**Results for crystals of space group P2_1/m that contain nitrogen: density and lattice parameter c**

The table lists the density and lattice parameter c of 7 crystals of space group P2_1/m that contain nitrogen, all calculated with PET-OMat-S+D3(BJ) in UPET 0.3.1.

```
crystal	density (g/cm³)	c (Å)
Sc3InN4	5.48	10.602
Sc3AlN4	4.30	10.257
BaCSNCl	3.31	8.684
GeSn2N4	5.67	8.651
Ge2SnN4	5.47	8.373
Ge2SiN4	4.62	7.917
Si2GeN4	3.95	7.781
```

The density spans from 3.31 g/cm³ for BaCSNCl to 5.67 g/cm³ for GeSn2N4. Across the table, the lattice parameter c and the density vary without a clear connection. BaCSNCl and GeSn2N4 have nearly the same lattice parameter c, 8.684 Å and 8.651 Å, but clearly different densities, 3.31 g/cm³ and 5.67 g/cm³.